The table lists the Poisson's ratio and formation energy of 10 crystals of space group Cmmm. All values were calculated with PET-MAD-S 1.6 in UPET.

```
crystal   Poisson's ratio  formation energy (eV/atom)
NaAsF4             0.3176                       -2.35
TiAl5Ru6           0.2772                       -0.75
LaWB4              0.1635                       -0.52
TiNbAl6            0.1679                       -0.45
ZrTaSi2            0.3694                       -0.36
TiAl6W             0.1958                       -0.35
V5Si               0.3359                       -0.27
NbW                0.3226                       -0.04
TaNb               0.4095                        0.00
Hf2W               0.3703                        0.16
```

Crystals with a higher formation energy mostly have a higher Poisson's ratio as well. Not every pair follows the trend. For TiNbAl6, the formation energy is -0.45 eV/atom and the Poisson's ratio is 0.1679. For NaAsF4, they are -2.35 eV/atom and 0.3176. So TiNbAl6 has the higher formation energy but the lower Poisson's ratio. The highest Poisson's ratio in the table belongs to TaNb, at 0.4095. The lowest belongs to LaWB4, at 0.1635.